## Computed density, elastic constant C44 and bulk modulus for crystals that contain sulfur

The following table gives the density, elastic constant C44 and bulk modulus for 11 crystals that contain sulfur. Every entry is the result of a PBEsol calculation performed with GPAW 26.7.0.

| crystal | structure | density (g/cm³) | C44 (GPa) | bulk modulus (GPa) |
|---|---|---|---|---|
| VS | I4_1md | 5.4 | 112.38 | 187.25 |
| TiS | I4_1md | 4.6 | 108.42 | 159.91 |
| Cd2SnS3 | P-3m1 | 5.8 | 36.69 | 76.23 |
| CuAsS2 | P3m1 | 4.7 | 33.12 | 90.35 |
| Lu2CdS4 | spinel | 6.0 | 32.23 | 72.36 |
| ZrS | rock salt | 6.0 | 30.61 | 150.39 |
| Zn3CdS4 | P3m1 | 4.4 | 23.24 | 72.96 |
| Ba3As2S8 | P-3m1 | 4.0 | 14.71 | 37.03 |
| Mg2SeS | P3m1 | 2.7 | 13.99 | 52.57 |
| HgPb2TeS2 | P3m1 | 7.4 | 13.09 | 27.75 |
| HgS | wurtzite | 7.5 | 13.05 | 59.60 |

I find that elastic constant C44 and bulk modulus tend to rise together: where the elastic constant C44 is higher, the bulk modulus is usually higher as well. I note an exception in Cd2SnS3 and ZrS. Although Cd2SnS3 has a higher elastic constant C44 (36.69 GPa) than ZrS (30.61 GPa), its bulk modulus of 76.23 GPa is lower than the 150.39 GPa found for ZrS. Ba3As2S8 and HgS also run against the tendency: the elastic constant C44 is 14.71 GPa for Ba3As2S8 and 13.05 GPa for HgS, yet the bulk modulus is 37.03 GPa for Ba3As2S8 and 59.60 GPa for HgS, so the bulk modulus of Ba3As2S8 is lower.